The table covers 13 crystals of space group P3m1. Their minimum direct gaps were not measured but calculated, using PBEsol as implemented in ABINIT. Relaxed structures were taken from prior PBE calculations. The mean atomic mass was worked out from the formula and was not part of the computed results.

| crystal | mean atomic mass (u) | minimum direct gap (eV) |
|---|---|---|
| Zn2Hg3PbS6 | 94 | 0.2 |
| LaBiS3 | 89 | 1.6 |
| LaInS3 | 70 | 1.3 |
| LaYS3 | 65 | 2.2 |
| GaInP2 | 62 | 0.6 |
| YScInN3 | 48 | 2.0 |
| AlGaInN3 | 42 | 0.7 |
| YScO3 | 36 | 3.9 |
| Al3InN4 | 31 | 1.3 |
| Al2Ga3BN6 | 30 | 2.6 |
| Y2Al5BN8 | 27 | 2.2 |
| GaAl3N4 | 26 | 3.1 |
| ScAl3N4 | 23 | 3.0 |

In most pairs of crystals, the one with the larger minimum direct gap had the lower mean atomic mass. Not every pair followed it. LaYS3 had a larger minimum direct gap than Al3InN4 (2.2 eV against 1.3 eV), but a mean atomic mass of 65 u, which was higher than the 31 u of Al3InN4. Another exception was found for LaBiS3, which had a larger minimum direct gap than GaInP2 (1.6 eV and 0.6 eV) but a mean atomic mass that was higher (89 u and 62 u). The mean minimum direct gap was 3.0 eV for the 3 crystals that contain scandium and 1.6 eV for the rest.